### Calculated maximum gap near the Fermi level and maximum atomic spin moment of antimony vacancies

Calculated values (PBEsol, Quantum ESPRESSO) of the maximum gap near the Fermi level and maximum atomic spin moment are tabulated for 9 antimony vacancies.

```
crystal	crystal structure	defect	max. gap near the Fermi level (eV)	max. spin moment of an atom (μB)
K3Sb	Fm-3m	Sb vacancy, cell of 31 atoms	0.2	0.02
In4SbAs2P	Pmm2	Sb vacancy, cell of 31 atoms	0.2	0.04
Sb2Te2Se	–	Sb vacancy (next to 6 Te), sheet, cell of 34 atoms	0.8	0.06
B2SbAs	R3m	Sb vacancy, cell of 27 atoms	0.8	0.30
BaSb2O6	P-31m	Sb vacancy, cell of 26 atoms	2.2	0.62
NaSbO3	R-3	Sb vacancy, cell of 39 atoms	1.9	0.62
Na3SbO3	I-43m	Sb vacancy, cell of 27 atoms	2.3	0.67
MgSb2O6	P4_2/mnm	Sb vacancy, cell of 35 atoms	1.1	0.68
Li2TaSbO6	R3	Sb vacancy, cell of 39 atoms	2.0	0.81
```

The maximum atomic spin moment of the Sb vacancy in Na3SbO3 (0.67 μB) is close to that of the Sb vacancy in MgSb2O6 (0.68 μB). Their maximum gaps near the Fermi level, 2.3 eV and 1.1 eV, differ clearly. A tendency is seen for the maximum gap near the Fermi level to be larger in crystals whose maximum atomic spin moment is larger.

The Sb vacancy in MgSb2O6 and the Sb vacancy in BaSb2O6 run against this. The Sb vacancy in MgSb2O6 has the larger maximum atomic spin moment (0.68 μB against 0.62 μB), but its maximum gap near the Fermi level, 1.1 eV, is smaller than the 2.2 eV of the Sb vacancy in BaSb2O6. Split by whether they contain oxygen, the crystals give mean maximum gaps near the Fermi level of 1.9 eV (5 crystals) and 0.5 eV (the rest).